## Zirconium vacancies: gap between filled and empty levels and maximum atomic spin moment

I calculated the gap between filled and empty levels and maximum atomic spin moment of 6 zirconium vacancies with PBE, using CP2K 2026.2, and the table lists the results. The structures used here had been relaxed beforehand with PBEsol, not with the method of the calculations themselves.

```
crystal    crystal structure                                      defect  gap between filled and empty levels (eV)  max. spin moment of an atom (μB)
ZrHf2TiO8              P-42m                Zr vacancy, cell of 47 atoms                                     0.000                               0.3
Zr3HfO8                P-42m  Zr vacancy (4-fold site), cell of 23 atoms                                     0.397                               0.8
ZrHfO4                 P-4m2                Zr vacancy, cell of 23 atoms                                     0.423                               0.7
Zr3Ge3N8                R-3m  Zr vacancy (6-fold site), cell of 27 atoms                                     0.000                               0.6
ZrHfSi2O8              I-4m2                Zr vacancy, cell of 47 atoms                                     0.000                               0.4
ZrO2                P4_2/nmc                Zr vacancy, cell of 47 atoms                                     0.365                               0.7
```

I see a general tendency for the gap between filled and empty levels to be larger in crystals whose maximum atomic spin moment is larger. The Zr vacancy in Zr3HfO8 has a larger maximum atomic spin moment than the Zr vacancy in ZrHfO4 (0.8 μB against 0.7 μB), yet its gap between filled and empty levels is smaller: 0.397 eV against 0.423 eV.